## Calculated density of states near the Fermi level and mean nearest-neighbour distance of films that contain vanadium

For 11 films that contain vanadium, the density of states near the Fermi level and mean nearest-neighbour distance were calculated with PBEsol, using the unnamed code. The results are gathered in the table below.

| crystal | crystal structure | film | DOS within 0.2 eV of the Fermi level (states/eV per atom) | mean nearest-neighbour distance (Å) |
|---|---|---|---|---|
| Ta3V13Pt2(101) | – | 11 Å, Ta at the surface | 1.00 | 2.52 |
| VB2(10-11) | P6/mmm | 11.7 Å | 0.35 | 1.88 |
| V2In(110) | I4/mmm | 11.2 Å | 1.04 | 2.50 |
| TiV2C2(11-20) | R-3m | 10.3 Å | 0.61 | 1.98 |
| VReSi4(100) | – | 8 Å, Si at the surface | 0.68 | 2.50 |
| VMoC(100) | I-4m2 | 4.2 Å | 0.99 | 2.07 |
| VO2(100) | Pnma | 9.3 Å | 0.42 | 1.81 |
| HfVN2(11-20) | P-6m2 | 7.1 Å | 0.61 | 1.99 |
| Ta2V3CN4(110) | I4/mmm | 6.3 Å | 0.66 | 2.01 |
| V4W3(101) | I4/mmm | 9.1 Å | 1.06 | 2.53 |
| V8Au(101) | I4/mmm | 5.8 Å | 1.65 | 2.41 |

Of all the crystals listed, V8Au(101) has the highest density of states near the Fermi level, at 1.65 states/eV per atom. The lowest density of states near the Fermi level belongs to VB2(10-11), at 0.35 states/eV per atom. Crystals with a higher density of states near the Fermi level tend to have a larger mean nearest-neighbour distance as well. An exception is V8Au(101). Its density of states near the Fermi level (1.65 states/eV per atom) is higher than that of Ta3V13Pt2(101) (1.00 states/eV per atom), while its mean nearest-neighbour distance (2.41 Å) is smaller than that of Ta3V13Pt2(101) (2.52 Å).